To get a feel for how such data can be read, we start from a table of 16 crystals of four elements. Their band gap and effective electron mass were calculated with rev-vdW-DF2 in CP2K. For these calculations we started from crystal structures that had been relaxed with r2SCAN.

```json
[
  {"crystal": "Sc3Al2InN6 (C2)", "band gap (eV)": 1.280, "electron mass (mₑ)": 0.471},
  {"crystal": "ZnGePbSe4 (I-4)", "band gap (eV)": 0.612, "electron mass (mₑ)": 0.880},
  {"crystal": "Zr2HfTiO8 (C222)", "band gap (eV)": 2.910, "electron mass (mₑ)": 0.842},
  {"crystal": "KLiSn4Cl10 (I422)", "band gap (eV)": 2.870, "electron mass (mₑ)": 0.590},
  {"crystal": "Ba2ZrTiO6 (Fm-3m)", "band gap (eV)": 2.285, "electron mass (mₑ)": 0.581},
  {"crystal": "Mg4ZrSnO8 (P2/m)", "band gap (eV)": 3.570, "electron mass (mₑ)": 0.415},
  {"crystal": "ZnSnPbSe4 (I-4)", "band gap (eV)": 0.602, "electron mass (mₑ)": 0.659},
  {"crystal": "Sr2TaAlO6 (P4/mmm)", "band gap (eV)": 1.163, "electron mass (mₑ)": 0.430},
  {"crystal": "Ge3Sn2Te4Se (R3m)", "band gap (eV)": 0.435, "electron mass (mₑ)": 0.302},
  {"crystal": "TaCu3SeS3 (R3m)", "band gap (eV)": 1.821, "electron mass (mₑ)": 1.177},
  {"crystal": "Sc3AlInN5 (R3m)", "band gap (eV)": 0.883, "electron mass (mₑ)": 0.475},
  {"crystal": "Hf2GeSnO8 (Cmmm)", "band gap (eV)": 1.948, "electron mass (mₑ)": 0.342},
  {"crystal": "MgZnSeS (P3m1)", "band gap (eV)": 1.774, "electron mass (mₑ)": 0.171},
  {"crystal": "Sc2GaInN4 (Pmm2)", "band gap (eV)": 1.505, "electron mass (mₑ)": 0.486},
  {"crystal": "ZrZnAl2N4 (Pm)", "band gap (eV)": 2.496, "electron mass (mₑ)": 0.357},
  {"crystal": "BaTiAg2S4 (I222)", "band gap (eV)": 0.349, "electron mass (mₑ)": 0.499}
]
```

The effective electron mass and the band gap do not seem to follow each other in any clear way for the crystals listed. Reading down the column, we find that the effective electron mass is largest for TaCu3SeS3, at 1.177 mₑ, and smallest for MgZnSeS, at 0.171 mₑ.